### A comparison of maximum gap near the Fermi level and maximum atomic spin moment in point defects in crystals that contain sulfur

The table gives calculated values of the maximum gap near the Fermi level and maximum atomic spin moment for 11 point defects in crystals that contain sulfur. The calculations were done in the unnamed plane-wave code with rVV10.

| crystal | crystal structure | defect | max. gap near the Fermi level (eV) | max. spin moment of an atom (μB) |
|---|---|---|---|---|
| SiS2 | P2_1/c | In-doped, cell of 36 atoms | 2.7 | 0.126 |
| W4MoS10 | Cm | Mo-on-S antisite (site 2 of 10), cell of 30 atoms | 0.3 | 1.502 |
| NiPS3 | C2/m | S vacancy (site 1 of 2), cell of 29 atoms | 0.3 | 1.167 |
| ZrS2 | CdI2 type | Ge-doped, cell of 27 atoms | 0.5 | 0.627 |
| MnSbS3 | R-3 | S vacancy, cell of 29 atoms | 0.2 | 3.088 |
| CrPS4 | C2/m | Cr vacancy, cell of 35 atoms | 0.3 | 2.531 |
| Sb2S3 | Pnma | Pd-doped, cell of 40 atoms | 0.4 | 0.338 |
| GaS | R-3m | Ge-doped, cell of 28 atoms | 0.5 | 0.120 |
| GeSb4Te6S | P-3m1 | Ti-doped, cell of 48 atoms | 0.3 | 0.852 |
| SnS2 | R-3m | Ir-doped, cell of 36 atoms | 0.7 | 0.256 |
| As2S3 | P2_1/c | Cd-doped, cell of 40 atoms | 1.1 | 0.259 |

The largest maximum atomic spin moment is found for the S vacancy in MnSbS3 and the smallest for Ge-doped GaS, with values of 3.088 μB and 0.120 μB. When the crystals are compared, those with a larger maximum atomic spin moment usually show a smaller maximum gap near the Fermi level, though there may be exceptions. An exception is Cd-doped As2S3: its maximum atomic spin moment is larger than that of Ge-doped GaS (0.259 μB against 0.120 μB), yet its maximum gap near the Fermi level is larger (1.1 eV against 0.5 eV).